Results for point defects in crystals that contain arsenic: distance to the site's neighbours, maximum gap near the Fermi level and change in volume per atom

This table gives the distance to the site's neighbours, maximum gap near the Fermi level and change in volume per atom of 9 point defects in crystals that contain arsenic. All values were calculated with r2SCAN using GPAW 26.7.0.

| crystal | crystal structure | defect | mean distance to neighbours (Å) | max. gap near the Fermi level (eV) | change in volume (%) |
|---|---|---|---|---|---|
| AlAs | zinc blende | Mg-doped, cell of 32 atoms | 2.57 | 1.816 | 0.96 |
| K2AgAs | Cmcm | 25% Sn | 2.70 | 0.587 | 4.90 |
| GaAlAs2 | P-4m2 | Cd-doped, cell of 32 atoms | 2.59 | 1.306 | 1.20 |
| AlGaSbAs | R3m | Pb-doped, cell of 28 atoms | 2.85 | 0.540 | 2.86 |
| GaAs | I-4m2 | 12.5% Si, −2% biaxial strain in the (001) plane | 2.43 | 0.537 | 0.46 |
| PtAs2 | Pa-3 | Co-doped, cell of 24 atoms | 2.39 | 0.429 | −1.70 |
| InAs | zinc blende | Te-doped, cell of 32 atoms | 2.81 | 0.371 | 2.48 |
| Al3As2P | Cm | Mg-doped, cell of 36 atoms | 2.54 | 1.815 | 0.93 |
| B3AsP2 | Imm2 | Te-doped, cell of 30 atoms | 2.21 | 1.208 | 1.92 |

Pb-doped AlGaSbAs has the largest distance to the site's neighbours in the table, at 2.85 Å, while the smallest distance to the site's neighbours, 2.21 Å, belongs to Te-doped B3AsP2. There is a general tendency for the distance to the site's neighbours to be larger when the change in volume per atom is larger. For Te-doped B3AsP2 and Mg-doped Al3As2P, the trend is reversed: Te-doped B3AsP2 has the larger change in volume per atom of the two (1.92 % and 0.93 %), but the distance to the site's neighbours of Te-doped B3AsP2 (2.21 Å) is smaller than that of Mg-doped Al3As2P (2.54 Å).